**Substitution energy and density of states near the Fermi level of point defects in crystals that contain silicon**

Calculations with PBEsol in CP2K give the substitution energy and density of states near the Fermi level for the 10 point defects in crystals that contain silicon in the table below.

| crystal | crystal structure | defect | substitution energy (eV) | DOS within 0.4 eV of the Fermi level (states/eV per atom) |
|---|---|---|---|---|
| Pt2MoSi3 | Pmc2_1 | Sb-doped, cell of 24 atoms | 1.9 | 0.23 |
| Si5GeC4 | Cm | P-doped, cell of 30 atoms | 1.4 | 0.13 |
| WSiGe | P4/nmm | As-doped, cell of 24 atoms | 1.1 | 0.22 |
| Pt3SiGe | Cmcm | Sb-doped, cell of 30 atoms | 1.0 | 0.32 |
| Pt2Si | P31m | Au-doped, cell of 27 atoms | 0.5 | 0.14 |
| Si5Sn3 | P1 | Sb-doped, cell of 32 atoms | 0.2 | 0.21 |
| BaSi2 | P6/mmm | Y-doped, cell of 36 atoms | 0.1 | 0.48 |
| Ti2PtIrSi4 | Pm | Zr-doped, cell of 32 atoms | 0.1 | 0.45 |
| Si5C | P-6m2 | P-doped, cell of 36 atoms | -0.3 | 0.18 |
| Si2GeC | R3m | As-doped, cell of 32 atoms | -0.4 | 0.15 |

The density of states near the Fermi level is highest for Y-doped BaSi2, at 0.48 states/eV per atom, and lowest for P-doped Si5GeC4, at 0.13 states/eV per atom. The substitution energy and the density of states near the Fermi level do not appear to be related in any clear way here. If we take the 3 crystals that contain carbon, their density of states near the Fermi level averages 0.15 states/eV per atom. For the rest of the table the average is 0.29 states/eV per atom. The energies below are for neutral defects, with atoms exchanged with the pure elements.